For 12 crystals that contain nickel, the maximum zone-centre phonon frequency without LO shift and volume per atom were calculated with EAM, using LAMMPS 22 Jul 2025, and are collected in the table that follows. The mean atomic mass in the table is not a result of the calculations. It follows directly from the chemical formula.

```
crystal      structure  mean atomic mass (u)  max. phonon at Γ, no LO shift (cm⁻¹)  volume per atom (Å³)
Al8CoNi7          Pmmm                  42.9                                   396                11.429
Fe2Ni3            C2/m                  57.6                                   420                10.613
Fe2CoNi5          Pmmm                  58.0                                   311                11.123
Fe3Co2Ni7         Pmm2                  58.0                                   311                11.135
Fe2NiCu           P3m1                  58.5                                   270                11.672
Co2Ni3Pd          P3m1                  66.7                                   306                11.796
Fe2Co2Ni3Pt       P4mm                  75.1                                   300                11.402
Fe5Ni4Pt3           Pm                  91.6                                   279                11.671
CoNi2Pt           P2/m                  92.8                                   289                11.621
NiAg3           I4/mmm                  95.6                                   193                15.851
FeNi3Pt4          P4mm                 126.5                                   261                12.680
NiPt2         fluorite                 149.6                                   241                14.710
```

Of the crystals in the table, Fe2Ni3 has the highest maximum zone-centre phonon frequency without LO shift, at 420 cm⁻¹, and NiAg3 the lowest, at 193 cm⁻¹. A higher mean atomic mass is generally accompanied by a lower maximum zone-centre phonon frequency without LO shift in this table. The tendency does not hold in every case. Compare Fe2Co2Ni3Pt and Fe2NiCu: the former has the higher mean atomic mass (75.1 u against 58.5 u), but its maximum zone-centre phonon frequency without LO shift is higher (300 cm⁻¹ against 270 cm⁻¹). A comparison of Fe2Ni3 and Fe2CoNi5 is instructive. Their mean atomic masses nearly coincide, at 57.6 u and 58.0 u, while their maximum zone-centre phonon frequencies without LO shift are 420 cm⁻¹ and 311 cm⁻¹.